# Elemental crystals: density and mean nearest-neighbour distance

Here we look at 10 elemental crystals. Their density and mean nearest-neighbour distance were calculated with revPBE+D3(BJ), using Quantum ESPRESSO 7.5, and are collected in the table.

| crystal | structure | density (g/cm³) | mean nearest-neighbour distance (Å) |
|---|---|---|---|
| Al | hcp | 2.90 | 2.7904 |
| Si | I4_1/amd | 3.27 | 2.4406 |
| Se | P3_121 | 5.64 | 2.4504 |
| Se | P3_221 | 5.64 | 2.4504 |
| Se | Pbam | 6.10 | 2.6033 |
| Se | Pm-3m | 6.16 | 2.7713 |
| Ge | I4_1/amd | 6.64 | 2.6399 |
| Te | P3_221 | 6.90 | 2.9362 |
| Sb | R-3m | 7.00 | 2.9283 |
| Sn | I4_1/amd | 7.37 | 3.0144 |

Crystals with a larger mean nearest-neighbour distance mostly have a higher density as well. Check Al and Se (Pbam) for yourself. Al has the larger mean nearest-neighbour distance (2.7904 Å, against 2.6033 Å for Se (Pbam)), yet its density (2.90 g/cm³) is lower than that of Se (Pbam) (6.10 g/cm³). In this set, no crystal has a density above that of Sn (7.37 g/cm³), and none has one below that of Al (2.90 g/cm³).